I ran TASK calculations in GPAW 26.7.0 for 7 crystals that contain tellurium, and the table gives the resulting effective hole mass and band gap. These values refer to structures relaxed beforehand with HSE06. Note that the mean atomic mass column comes from the chemical formula, not from the calculations.

```
crystal,mean atomic mass (u),hole mass (mₑ),band gap (eV)
AlGaTeS2 (P4_3),57.69,1.925,3.332
MgTe (wurtzite),75.95,0.617,4.868
Ba5TeSe4 (I4/m),113.01,0.579,3.276
Ca5TeSe4 (I4/m),64.39,0.488,3.260
Mg5TeSe4 (I4/m),56.50,0.470,3.641
ZnTe (wurtzite),96.49,0.331,2.580
GaCuTe2 (I-42d),97.12,0.229,1.081
```

The largest effective hole mass in the table belongs to AlGaTeS2 (1.925 mₑ), and the smallest to GaCuTe2 (0.229 mₑ). As a rule, though not without exceptions, a larger band gap goes together with a larger effective hole mass in this table. This does not hold for Mg5TeSe4 and Ba5TeSe4. Although the band gap of Mg5TeSe4 is larger (3.641 eV compared with 3.276 eV), its effective hole mass is smaller (0.470 mₑ compared with 0.579 mₑ). Although the band gap is almost identical for AlGaTeS2 (3.332 eV) and Ba5TeSe4 (3.276 eV), the effective hole mass differs markedly: 1.925 mₑ against 0.579 mₑ.